Table of calculated maximum gap near the Fermi level and maximum atomic spin moment: point defects in crystals that contain oxygen

The values in this table come from PBE+D4 calculations in CP2K and cover the maximum gap near the Fermi level and maximum atomic spin moment of 10 point defects in crystals that contain oxygen. Before these calculations, we relax all crystal structures with PBEsol.

\begin{tabular}{lrrrr}
\hline
crystal & crystal structure & defect & max. gap near the Fermi level (eV) & max. spin moment of an atom (μB) \\
\hline
Rb3As5O9 & P31m & Rb vacancy, cell of 33 atoms & 3.14 & 0.120 \\
SiO2 & C222\_1 & Al-doped, cell of 36 atoms & 6.02 & 0.185 \\
Al3InO6 & R3 & Al vacancy (site 3 of 3), cell of 39 atoms & 3.62 & 0.402 \\
RbTlO & P4/nmm & P-doped, cell of 24 atoms & 0.31 & 0.477 \\
Si2CO6 & C2 & 25\% Sb & 2.84 & 0.493 \\
AlGaIn2O6 & R3 & In vacancy (site 1 of 2), cell of 39 atoms & 2.06 & 0.540 \\
LiAlO2 & R-3m & H interstitial, cell of 29 atoms & 2.78 & 0.850 \\
Al2O3 & C2/m & 16.7\% N & 2.23 & 0.877 \\
LiAsO3 & R-3 & N-doped, cell of 40 atoms & 1.70 & 0.887 \\
MgSiO3 & C2/m & 25\% Sb & 1.26 & 0.888 \\
\hline
\end{tabular}

The maximum gap near the Fermi level ranges from 0.31 eV for P-doped RbTlO to 6.02 eV for Al-doped SiO2. In general, the maximum atomic spin moment falls as the maximum gap near the Fermi level rises, although not in every case. Al2O3 with 16.7% N departs from this tendency: its maximum gap near the Fermi level is larger than that of P-doped RbTlO (2.23 eV against 0.31 eV), yet its maximum atomic spin moment is larger (0.877 μB against 0.477 μB).